## Band gap and effective electron mass for crystals that contain aluminium

Calculations with r2SCAN in GPAW gave the band gap and effective electron mass shown here. The set covers 7 crystals that contain aluminium. The input structures had been relaxed with PBE first. The mean atomic mass is not a calculated result. It follows from the formula.

| crystal | mean atomic mass (u) | band gap (eV) | electron mass (mₑ) |
|---|---|---|---|
| AlGa5As6 (Cm) | 68.8 | 0.84 | 0.05 |
| AlGa2As2P (I-4m2) | 57.9 | 1.62 | 0.10 |
| AlGa2As2P (P3m1) | 57.9 | 1.24 | 0.10 |
| InAlN2 (Cm) | 42.5 | 1.53 | 0.18 |
| AlInP2 (P-4m2) | 50.9 | 1.95 | 0.32 |
| K2ZrAl2O6 (R-3m) | 29.0 | 3.41 | 0.49 |
| AlCuO2 (R-3m) | 30.6 | 2.10 | 0.68 |

Top of the range in band gap: K2ZrAl2O6, 3.41 eV. Bottom: AlGa5As6, 0.84 eV. A larger effective electron mass usually goes with a larger band gap in this table.

InAlN2 goes against this. Its effective electron mass is larger than that of AlGa2As2P (I-4m2) (0.18 mₑ against 0.10 mₑ). Yet its band gap is smaller (1.53 eV against 1.62 eV). The 3 crystals that contain gallium have a mean band gap of 1.23 eV. The rest average 2.25 eV.